Each of the 9 crystals of space group P-3m1 that contain oxygen in the table has its density of states near the Fermi level, net spin moment per atom and density listed, as calculated with PBE in VASP 6.6.1.

```
crystal	DOS within 0.2 eV of the Fermi level (states/eV per atom)	net moment per atom (μB)	density (g/cm³)
YTiAl2O6	0.27	0.1	4.3
Ce2SO2	1.81	0.4	6.2
MnNi2O3	0.81	1.3	6.2
LaTiAl2O6	0.37	0.1	4.7
ScNiAu2O4	0.31	0.1	9.0
HfCdCu2O4	0.44	0.0	6.9
YScV2O6	0.32	0.3	4.6
Ba2MnCrO6	0.46	0.4	5.7
Nd2SeO2	2.27	1.2	6.9
```

There is a tendency for the density of states near the Fermi level to be higher in crystals whose net spin moment per atom is larger. The tendency does not hold for YTiAl2O6 and HfCdCu2O4. The net spin moment per atom of YTiAl2O6 is larger, at 0.1 μB against 0.0 μB, but its density of states near the Fermi level is lower: 0.27 states/eV per atom against 0.44 states/eV per atom. The net spin moment per atom ranges from 0.0 μB for HfCdCu2O4 up to 1.3 μB for MnNi2O3. PBE usually gives volumes slightly larger than measured ones, and so densities slightly too low.